# Band gap and mean nearest-neighbour distance of crystals that contain potassium from calculation

The following table summarizes the band gap and mean nearest-neighbour distance calculated for 7 crystals that contain potassium, where every calculation used PBE in VASP.

| crystal | structure | band gap (eV) | mean nearest-neighbour distance (Å) |
|---|---|---|---|
| KNa | CsCl type | 0.0 | 4.12 |
| K2AgSbCl6 | Fm-3m | 1.3 | 2.88 |
| Cs3KLi2La2Cl12 | P-4m2 | 4.6 | 2.87 |
| K3Cu3As2 | R-3m | 1.3 | 2.79 |
| K2ReBr3Cl3 | R3m | 1.0 | 2.70 |
| CsKTaCl6 | F-43m | 0.0 | 2.70 |
| Rb3KNiHgO4 | Amm2 | 1.3 | 2.24 |

The data do not reveal a clear dependence of the mean nearest-neighbour distance on the band gap. It should be kept in mind that calculations of this kind leave open whether every one of these crystals can be made, as some exist only on paper.